## Transverse speed of sound and shear modulus of crystals that contain aluminium

The table below lists 8 crystals that contain aluminium. For each crystal it gives the transverse speed of sound and shear modulus. All values were calculated with PET-OMat-S in UPET.

| crystal | structure | transverse speed of sound (km/s) | shear modulus (GPa) |
|---|---|---|---|
| Sc4AlN5 | I4/m | 5.92 | 146.52 |
| Y2Sc3AlN6 | Cm | 4.77 | 108.43 |
| Al4CoRh2Ru | P4mm | 3.78 | 107.35 |
| Mn2AlCo4Ge | P4/mmm | 3.63 | 104.50 |
| AlGaPN | Pmc2_1 | 4.25 | 68.91 |
| Al2CoNi | Pmm2 | 3.35 | 64.44 |
| Al3Co2Ag | P4/mmm | 3.16 | 64.02 |
| LiAlCo4Se8 | F-43m | 2.16 | 26.30 |

A pattern appears when we sort by transverse speed of sound. As the transverse speed of sound becomes higher, the shear modulus mostly becomes higher. Some crystals may break the pattern. Not every crystal follows this trend. Compare AlGaPN with Al4CoRh2Ru. AlGaPN has the higher transverse speed of sound of the two, 4.25 km/s against 3.78 km/s. Yet its shear modulus is lower, 68.91 GPa against 107.35 GPa.